For 9 crystals of space group Immm, the Young's modulus, volume per atom and density were calculated with r2SCAN using the unnamed code, and the results are collected in the table below.

| crystal | Young's modulus (GPa) | volume per atom (Å³) | density (g/cm³) |
|---|---|---|---|
| In2Se3 | 63.08 | 26.6 | 5.82 |
| Al2Se3 | 104.79 | 21.4 | 4.52 |
| VPd2 | 216.65 | 14.1 | 10.35 |
| Y2AlN3 | 246.24 | 12.7 | 5.36 |
| AlIn2Fe3Co6 | 221.05 | 12.5 | 8.59 |
| Ni2Mo | 270.86 | 12.0 | 9.83 |
| VCu2 | 141.30 | 12.0 | 8.24 |
| VNi2 | 250.06 | 11.1 | 8.39 |
| Sc4AlN5 | 395.73 | 10.8 | 4.25 |

Sorting the table by Young's modulus shows the volume per atom generally decreasing, with some exceptions. Compare Y2AlN3 with VCu2: the former has the higher Young's modulus, at 246.24 GPa against 141.30 GPa, but its volume per atom of 12.7 Å³ is larger than the 12.0 Å³ of VCu2. Sc4AlN5 tops the table for Young's modulus with 395.73 GPa, while In2Se3 comes last with 63.08 GPa.